**Table of density of states near the Fermi level and Fermi velocity for crystals that contain platinum**

The table lists density of states near the Fermi level and Fermi velocity for 15 crystals that contain platinum. All values are calculated with PBE in Elk 10.4.9.

| crystal | structure | DOS within 0.2 eV of the Fermi level (states/eV per atom) | mean Fermi velocity (×10⁵ m/s) |
|---|---|---|---|
| ZnPt | P4/mmm | 0.229 | 10.805 |
| Pt2Si | I4/mmm | 0.253 | 10.430 |
| Al2Pt | antifluorite | 0.398 | 9.858 |
| PtSi | CsCl type | 0.354 | 9.177 |
| PtGe | zinc blende | 0.439 | 9.150 |
| CuPt | R-3m | 0.441 | 7.188 |
| Cu3Pt | Pmmm | 0.365 | 6.830 |
| Al2PtRh | P4/mmm | 0.412 | 6.029 |
| PtW | P4/mmm | 0.795 | 4.410 |
| CdPt3 | Cu3Au type | 0.952 | 4.187 |
| NiPtSe2 | P-3m1 | 0.669 | 4.078 |
| CuPt | P4/mmm | 0.925 | 4.021 |
| La2ZnPt | P4/mmm | 0.928 | 3.850 |
| NiPtW2 | Pmmm | 0.824 | 3.461 |
| CuPt | CsCl type | 1.054 | 3.066 |

CuPt (CsCl type) has the highest density of states near the Fermi level (1.054 states/eV per atom), and ZnPt has the lowest density of states near the Fermi level (0.229 states/eV per atom). Fermi velocity tends to fall as density of states near the Fermi level rises in this table.

CdPt3 and NiPtW2 go against this. CdPt3 has the higher density of states near the Fermi level (0.952 states/eV per atom against 0.824 states/eV per atom) but a higher Fermi velocity (4.187 ×10⁵ m/s against 3.461 ×10⁵ m/s). PtGe and Cu3Pt are a further exception: PtGe has the higher density of states near the Fermi level (0.439 states/eV per atom against 0.365 states/eV per atom), yet its Fermi velocity is higher (9.150 ×10⁵ m/s against 6.830 ×10⁵ m/s).